For 13 crystals of space group P3m1 that contain nitrogen, the following table gives the minimum direct gaps as calculated with HSEsol in VASP 6.6.1. For the geometry, we relied on structures that had already been relaxed with PBE. The mean atomic mass is not a result of the calculations. It follows directly from the formula.

| crystal | mean atomic mass (u) | minimum direct gap (eV) |
|---|---|---|
| GaIn3N4 | 59 | 0.805 |
| ZnIn6SiN8 | 56 | 0.810 |
| GaSbN2 | 55 | 1.166 |
| ScInN2 | 47 | 2.298 |
| YGaN2 | 47 | 2.118 |
| ScGaN2 | 36 | 3.269 |
| YScAlN3 | 34 | 2.605 |
| ScAlGaN3 | 31 | 3.257 |
| ScGaBN3 | 28 | 3.447 |
| ScAlN2 | 25 | 4.454 |
| AlGaBN3 | 25 | 4.483 |
| ScBN2 | 21 | 3.279 |
| B2PN | 17 | 1.803 |

A larger minimum direct gap mostly goes with a lower mean atomic mass in this table, although the trend is not strict. Not all crystals follow this pattern. The minimum direct gap is larger for ScGaN2 (3.269 eV) than for B2PN (1.803 eV), whereas the mean atomic mass of ScGaN2 (36 u) is higher than that of B2PN (17 u). No crystal here goes above the minimum direct gap of AlGaBN3, which is 4.483 eV, or below that of GaIn3N4, which is 0.805 eV. ScBN2 3.279 eV, ScAlN2 4.454 eV, ScGaN2 3.269 eV, ScInN2 2.298 eV: along this series, where one element moves down its group, the minimum direct gap neither rises nor falls all the way.